Calculated change in volume per atom and distance to the site's neighbours for point defects in crystals that contain molybdenum

The table lists the change in volume per atom and distance to the site's neighbours of 8 point defects in crystals that contain molybdenum, calculated with HISS in the unnamed plane-wave code.

```json
[
  {"crystal": "Mo3Sn", "crystal structure": "Pm-3n", "defect": "Bi-doped, cell of 32 atoms", "change in volume (%)": 0.544, "mean distance to neighbours (Å)": 2.8538},
  {"crystal": "Ir3Mo", "crystal structure": "P6_3/mmc", "defect": "Pt-doped, cell of 24 atoms", "change in volume (%)": 0.328, "mean distance to neighbours (Å)": 2.7236},
  {"crystal": "Al5Mo", "crystal structure": "R-3c", "defect": "As-doped, cell of 48 atoms", "change in volume (%)": 0.272, "mean distance to neighbours (Å)": 2.7870},
  {"crystal": "MoP2", "crystal structure": "Cmc2_1", "defect": "12.5% Ag", "change in volume (%)": 2.563, "mean distance to neighbours (Å)": 2.5971},
  {"crystal": "Mo3Ge", "crystal structure": "Pm-3n", "defect": "8.33% W", "change in volume (%)": 0.140, "mean distance to neighbours (Å)": 2.8431},
  {"crystal": "MoSi2", "crystal structure": "I4/mmm", "defect": "W-doped, cell of 27 atoms", "change in volume (%)": 0.118, "mean distance to neighbours (Å)": 2.5909},
  {"crystal": "MoP", "crystal structure": "WC type", "defect": "Bi-doped, cell of 36 atoms", "change in volume (%)": 3.584, "mean distance to neighbours (Å)": 2.6450},
  {"crystal": "Mo", "crystal structure": "bcc", "defect": "6.25% Sr", "change in volume (%)": 3.292, "mean distance to neighbours (Å)": 2.8068}
]
```

Among these crystals, the change in volume per atom is largest for Bi-doped MoP (3.584 %) and smallest for W-doped MoSi2 (0.118 %). In this table, the distance to the site's neighbours and the change in volume per atom show no clear relation. MoP2 with 12.5% Ag and W-doped MoSi2 have nearly the same distance to the site's neighbours (2.5971 Å and 2.5909 Å) but clearly different changes in volume per atom (2.563 % and 0.118 %).